# Shear modulus, Poisson's ratio and longitudinal speed of sound of crystals with the zinc-blende structure

The shear modulus, Poisson's ratio and longitudinal speed of sound shown here for 11 crystals with the zinc-blende structure were not measured but calculated, with RPBE as implemented in SIESTA 5.4.2.

```
crystal,shear modulus (GPa),Poisson's ratio,longitudinal speed of sound (km/s)
CdTe,10.9,0.33,2.88
HgTe,13.2,0.35,2.76
MgTe,13.8,0.32,3.85
CdS,17.1,0.33,3.95
ZnTe,22.4,0.28,3.74
WC,28.6,0.45,4.94
GaAs,40.5,0.23,4.89
TiC,40.9,0.38,7.66
SnC,80.2,0.20,5.84
HfN,83.8,0.31,5.34
SiC,190.1,0.15,12.20
```

In most cases, a higher shear modulus was accompanied by a higher longitudinal speed of sound. An exception to this tendency was HfN: its shear modulus was higher than that of TiC (83.8 GPa against 40.9 GPa), yet its longitudinal speed of sound was lower (5.34 km/s against 7.66 km/s).